**Elastic constant C12 and elastic constant C13 of crystals that contain phosphorus**

Calculations with PET-OMat-S+D3(BJ) in UPET gave elastic constant C12 and elastic constant C13 for 16 crystals that contain phosphorus. The results are listed below.

```
crystal      structure  C12 (GPa)  C13 (GPa)
Al2B2AsPN2       P-6m2     164.82         -1
AlBP2            P-6m2     163.99          9
Al4GaP5            R3m      55.21         45
Al2Ga4As3P3       P3m1      51.04         34
Al4As3P            R3m      48.58         40
Mg2PCl             R3m      46.48         16
Ga2InP3           P3m1      46.38         40
Ga3In2P5           R3m      45.86         39
Zn2PBr            P3m1      44.24          8
SiGeP2            P3m1      33.58          3
ZrPCl             P3m1      25.67         11
Ca2PI             P3m1      19.95         21
KCdP            P4/nmm      16.55         20
ZrPI              P3m1      15.40         12
BaMg2AsP          P4mm      11.70         31
InPS4              I-4       7.51         23
```

The elastic constant C13 is highest for Al4GaP5 (45 GPa) and lowest for Al2B2AsPN2 (-1 GPa). No clear link between the elastic constant C12 and the elastic constant C13 appears here. Split the table by whether the crystals contain gallium. The 4 that do have a mean elastic constant C13 of 40 GPa. The others have a mean of 16 GPa.